A table of maximum atomic spin moment and maximum gap near the Fermi level for point defects in crystals that contain gallium

The maximum atomic spin moment and maximum gap near the Fermi level in this table came from r2SCAN+D3(BJ) calculations run in VASP, one for each of the 12 point defects in crystals that contain gallium.

```
crystal,crystal structure,defect,max. spin moment of an atom (μB),max. gap near the Fermi level (eV)
Ga3InS4,P3m1,"P-doped, cell of 32 atoms",0.187,1.113
Ga2In2Se3S,P3m1,"Mn-doped, cell of 32 atoms",4.140,0.844
GaSe,P-6m2,"Co-doped, cell of 32 atoms",2.038,0.297
Ga2SeS,R3m,"Ga-on-S antisite, cell of 28 atoms",0.158,0.888
GaIn3Se3S,P3m1,"In-on-Se antisite (site 3 of 3), cell of 32 atoms",0.150,0.388
GaIn3TeSe3,P3m1,"Sb-doped, cell of 32 atoms",0.174,0.206
Al3Ga5Se4S4,P3m1,"Ga-on-S antisite (site 2 of 4), cell of 48 atoms",0.163,0.243
GaS,P6_3/mmc,"As-doped, cell of 32 atoms",0.205,1.348
Ga4Te3S,Cm,"Fe-doped, cell of 32 atoms",3.524,0.223
Ga4TeSe2S,P3m1,"S-on-Ga antisite (site 3 of 4), cell of 32 atoms",0.325,0.645
NbGaSe2S2,Pm,"Ga vacancy, cell of 23 atoms",0.214,0.287
Al3Ga5Se8,P3m1,"Cd-doped, cell of 64 atoms",0.089,1.018
```

Looking down the maximum atomic spin moment column, Mn-doped Ga2In2Se3S came out on top with 4.140 μB, while Cd-doped Al3Ga5Se8 was at the other end with 0.089 μB. Here maximum atomic spin moment did not follow maximum gap near the Fermi level in either direction in any clear way.